Table of minimum direct gap and mean nearest-neighbour distance for crystals that contain germanium

The table holds calculated minimum direct gap and mean nearest-neighbour distance. It covers 8 crystals that contain germanium. The calculations used PBEsol in VASP. Mean atomic mass comes from the chemical formula alone, not from the calculations.

```
crystal             mean atomic mass (u)  minimum direct gap (eV)  mean nearest-neighbour distance (Å)
SiGeO4 (F-43m)                        27                     4.28                               1.6284
ZrGe3O8 (Pm)                          36                     3.38                               1.8133
GeSnC2 (P-4m2)                        54                     1.54                               2.0456
SrTi2GeO6 (P4/mmm)                    35                     2.12                               2.0871
Hf5GeN8 (Pm)                          77                     1.38                               1.9918
Si3Ge (R3)                            39                     0.69                               2.3603
Mg2CdGe3O6 (Cm)                       40                     1.43                               1.9471
Si9Ge (I-4m2)                         33                     0.40                               2.3588
```

The mean nearest-neighbour distance and the minimum direct gap tend to move in opposite directions. A larger mean nearest-neighbour distance usually comes with a smaller minimum direct gap. Compare SrTi2GeO6 and Hf5GeN8. The mean nearest-neighbour distance of SrTi2GeO6 is larger: 2.0871 Å against 1.9918 Å. But its minimum direct gap is larger: 2.12 eV against 1.38 eV. Si3Ge has the largest mean nearest-neighbour distance in the table, 2.3603 Å. SiGeO4 has the smallest mean nearest-neighbour distance, 1.6284 Å.